Exercise on crystals of space group Imma that contain oxygen: density, band gap and lattice parameter a

The table below lists the density, band gap and lattice parameter a of 16 crystals of space group Imma that contain oxygen, all calculated with LDA in SIESTA.

```
crystal   density (g/cm³)  band gap (eV)   a (Å)
PdPbO2               9.89          0.000  5.4216
SnPb3O4              8.85          0.560  5.5791
BaPbO3               8.35          0.285  5.9970
InCuSnO4             6.88          0.000  6.0116
ZnCdGeO4             6.54          0.630  5.9584
SrSnO3               6.44          1.813  5.6756
Mg2HfO4              6.04          4.276  5.9940
ZnCdSiO4             6.02          1.301  5.7899
MgZnSnO4             5.78          0.959  6.0455
WMoO6                5.76          0.000  7.4510
SnSO                 5.07          0.673  6.6437
Mg2SnO4              4.77          2.535  6.0236
MgSnO2               4.53          1.548  5.4826
MgAlGaO4             4.46          4.020  5.7460
Mg2ZrO4              4.17          3.856  6.0145
MgAl2O4              3.71          4.918  5.6039
```

In this table the density and the lattice parameter a show no clear relation to each other. MgZnSnO4 (5.78 g/cm³) and WMoO6 (5.76 g/cm³) are close in density, yet they stand well apart in lattice parameter a, at 6.0455 Å and 7.4510 Å. The lattice parameter a ranges from 5.4216 Å for PdPbO2 to 7.4510 Å for WMoO6. Band gaps from LDA tend to come out smaller than measured values.